Using VASP 6.6.1 at the PBEsol level, we calculated the work function, density of states near the Fermi level and surface energy of 16 films with (110) faces. The table summarizes the results.

```
crystal,crystal structure,film,work function (eV),DOS within 0.2 eV of the Fermi level (states/eV per atom),surface energy (J/m²)
TaNbC2(110),P4/mmm,11.1 Å,3.705,0.35,1.773
Ru(110),fcc,8.0 Å,4.383,1.20,3.257
PdSe2(110),Pa-3,6.7 Å,5.001,0.58,0.676
TiGa(110),P4/mmm,15.7 Å,4.102,0.87,1.651
TiC(110),rock salt,9.1 Å,3.859,0.40,3.963
AlCoAg(110),I4mm,8.2 Å,4.694,0.82,1.752
Zn2PdPt(110),Pmmm,8.7 Å,4.947,0.31,1.481
YAg(110),CsCl type,10.1 Å,3.364,0.84,1.115
Mn2CoAu(110),P4/mmm,6.3 Å,4.608,0.74,1.858
Al4Ni(110),I4/m,13.0 Å,4.459,0.43,0.794
NiO(110),rock salt,4.4 Å,4.768,0.61,1.039
Ta(110),bcc,13.9 Å,4.817,1.26,2.607
YMg(110),CsCl type,16.1 Å,3.634,1.29,1.056
WMoN2(110),Pmm2,7.0 Å,3.896,0.60,2.014
Ga2RhRu(110),Heusler,6.3 Å,4.823,0.71,1.916
YAlSi(110),Cmcm,3.7 Å,3.245,0.79,1.558
```

The data give no clear link between the density of states near the Fermi level and the work function. The work function spans from 3.245 eV for YAlSi(110) to 5.001 eV for PdSe2(110).